The following table covers 11 crystals that contain calcium. It shows their calculated density, mean nearest-neighbour distance and formation energy, obtained with PET-OMat-S in UPET.

| crystal | structure | density (g/cm³) | mean nearest-neighbour distance (Å) | formation energy (eV/atom) |
|---|---|---|---|---|
| Ca2Sn2Pb3Sb | P-4m2 | 7.5 | 3.4291 | -0.349 |
| Ca2Sn5Pb | Pmmm | 6.6 | 3.3521 | -0.370 |
| Ca3Au | Pnma | 4.0 | 3.0340 | -0.487 |
| Ca2Mg2ScHfGe4 | Amm2 | 5.0 | 2.7383 | -0.535 |
| CaNi2Si | P6_3/mmc | 4.6 | 2.4636 | -0.536 |
| Ca3Hg3As2P | P-6 | 6.9 | 2.9329 | -0.596 |
| BaCaSb4 | Pm | 5.6 | 3.1137 | -0.652 |
| Ca2Si2As2PBr3 | Cm | 3.3 | 2.5465 | -0.702 |
| Ca3CdI2N2 | Cmm2 | 3.6 | 2.4588 | -0.843 |
| CaTi2PbS6 | P4/mmm | 4.1 | 2.5684 | -1.065 |
| Ca2Mg2CdCuS6 | P31m | 3.1 | 2.4807 | -1.132 |

The mean nearest-neighbour distance and the formation energy tend to move together. A crystal with a larger mean nearest-neighbour distance usually has a higher formation energy as well. The tendency does not hold everywhere. Take BaCaSb4 and Ca2Mg2ScHfGe4. The mean nearest-neighbour distance of BaCaSb4 is 3.1137 Å and that of Ca2Mg2ScHfGe4 is 2.7383 Å, so BaCaSb4 has the larger mean nearest-neighbour distance. Even so, the formation energy of BaCaSb4 is lower than that of Ca2Mg2ScHfGe4, -0.652 eV/atom compared with -0.535 eV/atom.

Likewise, compare CaTi2PbS6 with CaNi2Si. The mean nearest-neighbour distance is larger for CaTi2PbS6, at 2.5684 Å rather than 2.4636 Å. The formation energy does not follow this order. It is lower for CaTi2PbS6, -1.065 eV/atom against -0.536 eV/atom. For the formation energy, the two ends of the range are Ca2Sn2Pb3Sb and Ca2Mg2CdCuS6. Ca2Sn2Pb3Sb sits at the top with -0.349 eV/atom, and Ca2Mg2CdCuS6 sits at the bottom with -1.132 eV/atom.